**Computed values for crystals of four elements: Debye temperature and Poisson's ratio**

For 18 crystals of four elements, the Debye temperature and Poisson's ratio were calculated with MACE-MPA-0 using MACE 0.3.16, and the results are collected in the following table. The mean atomic mass needs no calculation, since it is determined by the formula of each crystal.

<table>
<tr><th>crystal</th><th>structure</th><th>elastic Debye temperature (K)</th><th>Poisson's ratio</th><th>mean atomic mass (u)</th></tr>
<tr><td>Li4ZnRh2Pb</td><td>R3m</td><td>249.8</td><td>0.34</td><td>63</td></tr>
<tr><td>Fe5Ni4AgPt2</td><td>Pmm2</td><td>379.8</td><td>0.31</td><td>84</td></tr>
<tr><td>TaRuWMo</td><td>F-43m</td><td>338.1</td><td>0.35</td><td>140</td></tr>
<tr><td>Al3PdPt3Ge</td><td>P1</td><td>280.0</td><td>0.36</td><td>106</td></tr>
<tr><td>Al3Ga2AsN4</td><td>Imm2</td><td>540.1</td><td>0.30</td><td>35</td></tr>
<tr><td>CaTiSeO2</td><td>P4/mmm</td><td>485.9</td><td>0.26</td><td>40</td></tr>
<tr><td>MgIn2SbP</td><td>P6_3mc</td><td>190.3</td><td>0.35</td><td>81</td></tr>
<tr><td>SrCaRh3O8</td><td>R3m</td><td>351.3</td><td>0.36</td><td>43</td></tr>
<tr><td>BaAl2SnO6</td><td>R3</td><td>494.0</td><td>0.30</td><td>41</td></tr>
<tr><td>Cd2SeSO8</td><td>C2/m</td><td>308.8</td><td>0.31</td><td>39</td></tr>
<tr><td>Nb2Co8CuMo</td><td>P-4m2</td><td>420.8</td><td>0.33</td><td>68</td></tr>
<tr><td>NbPbAsO6</td><td>P312</td><td>345.1</td><td>0.32</td><td>52</td></tr>
<tr><td>Ba2TaGaO6</td><td>P4/mmm</td><td>465.8</td><td>0.25</td><td>62</td></tr>
<tr><td>Sc2AlGaO6</td><td>Cm</td><td>561.6</td><td>0.32</td><td>28</td></tr>
<tr><td>AlGa3SbP3</td><td>P3m1</td><td>339.3</td><td>0.29</td><td>56</td></tr>
<tr><td>HfNbPb2O6</td><td>I4mm</td><td>267.7</td><td>0.36</td><td>78</td></tr>
<tr><td>La3TiAl2O9</td><td>Cmmm</td><td>599.6</td><td>0.27</td><td>44</td></tr>
<tr><td>AuPdSnBi</td><td>P3m1</td><td>150.5</td><td>0.39</td><td>158</td></tr>
</table>

The Poisson's ratio and the Debye temperature tend to move in opposite directions: most crystals with a higher Poisson's ratio have a lower Debye temperature. Not every pair follows this rule. With 0.32 against 0.29, Sc2AlGaO6 has a higher Poisson's ratio than AlGa3SbP3, but its Debye temperature is higher: 561.6 K compared with 339.3 K.

SrCaRh3O8 also departs from the tendency. Its Poisson's ratio of 0.36 is higher than the 0.34 of Li4ZnRh2Pb, yet its Debye temperature, 351.3 K, is higher than that of Li4ZnRh2Pb, which is 249.8 K. Among the crystals in the table, La3TiAl2O9 has the highest Debye temperature, at 599.6 K, and AuPdSnBi the lowest, at 150.5 K. If the table is divided into the 6 crystals that contain aluminium and the others, the mean Debye temperature of the two groups is 469.1 K and 329.5 K respectively. It should be kept in mind that such calculations do not establish whether each of these crystals can be synthesized. Some are known only as theoretical structures.